Using VASP and the PBEsol method, we computed the formation energy, volume per atom and band gap for 6 crystals of space group I-4, and the table gathers them in one place. Only the mean atomic mass does not come from the calculations, since it is determined by the formula. It is well known that PBEsol tends to give band gaps below the measured values.

| crystal | mean atomic mass (u) | formation energy (eV/atom) | volume per atom (Å³) | band gap (eV) |
|---|---|---|---|---|
| HfSi4GeSb8 | 95.5 | 0.239 | 25.95 | 0.0 |
| GeSnTe4 | 117.0 | 0.000 | 33.78 | 0.0 |
| InCu2BTe4 | 95.4 | −0.002 | 25.25 | 0.7 |
| Ga2CdGeN4 | 47.6 | −0.299 | 12.17 | 0.9 |
| SrCaHfTiO6 | 45.0 | −3.368 | 12.24 | 2.9 |
| Zr2HfGeO8 | 46.8 | −3.153 | 10.79 | 4.2 |

The 3 crystals that contain hafnium have a mean band gap of 2.4 eV, while the rest average 0.5 eV. On the whole, the band gap and the formation energy move in opposite directions: where the band gap is larger, the formation energy is usually lower. Compare Zr2HfGeO8 and SrCaHfTiO6: the band gap is larger for Zr2HfGeO8 (4.2 eV, against 2.9 eV), while the formation energy is higher (−3.153 eV/atom, against −3.368 eV/atom).